## Computed density and mean nearest-neighbour distance for crystals of three elements

This table covers 14 crystals of three elements. Its columns give the density and mean nearest-neighbour distance, computed with AM05 using SIESTA. The mean atomic mass needs no calculation of this kind. You can read it off the formula.

```
crystal,mean atomic mass (u),density (g/cm³),mean nearest-neighbour distance (Å)
RbBF4 (Cmcm),28.7,2.6,1.65
BeCdO2 (P3m1),38.4,5.7,1.78
WMoO6 (P4/n),47.0,5.8,1.82
Sr2AgO4 (I4/mmm),49.6,5.6,2.14
MnFe4Co3 (P4/mmm),56.9,8.7,2.41
TaNO (P2_1/c),70.3,11.0,2.02
Li2AuGe (F-43m),70.9,8.0,2.67
ZrHfC2 (I4_1/amd),73.4,9.8,2.31
Zn2TeSe (R3m),84.3,5.4,2.52
KCdSb (P4/nmm),91.1,4.9,3.14
TlBiCl4 (Cmmm),92.5,4.3,2.79
ZnSnTe2 (P6_3mc),109.8,5.0,2.76
Hf3WSi2 (C2),129.2,12.6,2.63
Hg2TeSe (P-4m2),151.9,8.1,2.70
```

KCdSb has the largest mean nearest-neighbour distance here, 3.14 Å. RbBF4 has the smallest, 1.65 Å. Now compare the mean atomic mass with the mean nearest-neighbour distance. Crystals whose mean atomic mass is higher mostly have a larger mean nearest-neighbour distance too. This is a tendency, not a strict rule. Compare Hf3WSi2 with KCdSb. The mean atomic mass is 129.2 u for Hf3WSi2 and 91.1 u for KCdSb. The mean nearest-neighbour distance is 2.63 Å for Hf3WSi2 and 3.14 Å for KCdSb. So here the trend breaks, since the mean nearest-neighbour distance of Hf3WSi2 is smaller. Here is another exception. Zn2TeSe has the higher mean atomic mass, 84.3 u against 70.9 u for Li2AuGe. Still, its mean nearest-neighbour distance is smaller: 2.52 Å against 2.67 Å. The mean atomic mass of TaNO is 70.3 u. That of Li2AuGe is 70.9 u, nearly the same. But their mean nearest-neighbour distance values, 2.02 Å and 2.67 Å, are clearly apart.